Below are 8 crystals that contain carbon with their band gaps. The values come from calculations with LDA, run in VASP 6.6.1. The crystal structures used here were relaxed beforehand with r2SCAN+D3(BJ). Unlike the other values, the mean atomic mass follows directly from the formula.

```
crystal,structure,mean atomic mass (u),band gap (eV)
C4S3N5,P-1,18,0.00
H2C3S2,P2_1/c,15,1.16
C5Br4,P2_1/c,42,1.80
C5Cl4,P2_1/c,22,2.09
C5F4,P2_1/c,15,2.95
AgCNO,P2_1/m,37,3.02
H6C6Br3N,P2_1/m,21,3.36
HC,Pbca,7,4.27
```

No clear link between band gap and mean atomic mass appears in these data. The band gap falls steadily in the series C5F4 2.95 eV, C5Cl4 2.09 eV, C5Br4 1.80 eV, in which one element moves down its group. Of these crystals, HC has the largest band gap, at 4.27 eV. C4S3N5 has the smallest band gap, at 0.00 eV.